# Films with (11-20) faces that contain antimony, calculated electron affinity, ionisation energy and band gap

Calculated values (PBE, CP2K) of the electron affinity, ionisation energy and band gap for 10 films with (11-20) faces that contain antimony follow. The geometries come from a prior relaxation with LDA.

```
crystal            crystal structure                    film  electron affinity (eV)  ionisation energy (eV)  band gap (eV)
GaInSbAs(11-20)                  R3m                   8.5 Å                   3.879                     4.7            0.8
Al5SbAs3P(11-20)                 R3m                   8.1 Å                   4.304                     5.2            0.9
Na2YSbF8(11-20)                    –  8 Å, Sb at the surface                   1.645                     6.5            4.8
Ga3SbAsP(11-20)                 P3m1                   8.0 Å                   3.901                     4.8            0.9
GaInSb2(11-20)                  P3m1                   8.8 Å                   3.782                     4.7            1.0
Ga3SbP2(11-20)                  P3m1                   7.9 Å                   4.078                     4.9            0.9
GaAlSb2(11-20)                   R3m                   8.6 Å                   3.986                     4.6            0.6
ScNbCo2Sb2(11-20)                R3m                   4.2 Å                   3.765                     3.9            0.2
Al2InBSb4(11-20)                 R3m                  10.5 Å                   4.141                     4.5            0.3
CaZn2Sb2(11-20)                P-3m1                   4.4 Å                   3.278                     4.6            1.3
```

Of all entries, Na2YSbF8(11-20) has the largest band gap, at 4.8 eV, and ScNbCo2Sb2(11-20) the smallest, at 0.2 eV. Where the band gap is larger, the ionisation energy is mostly higher too. CaZn2Sb2(11-20) and Al5SbAs3P(11-20) do not fit. The band gap is larger for CaZn2Sb2(11-20) (1.3 eV against 0.9 eV), while the ionisation energy of CaZn2Sb2(11-20) is lower (4.6 eV against 5.2 eV).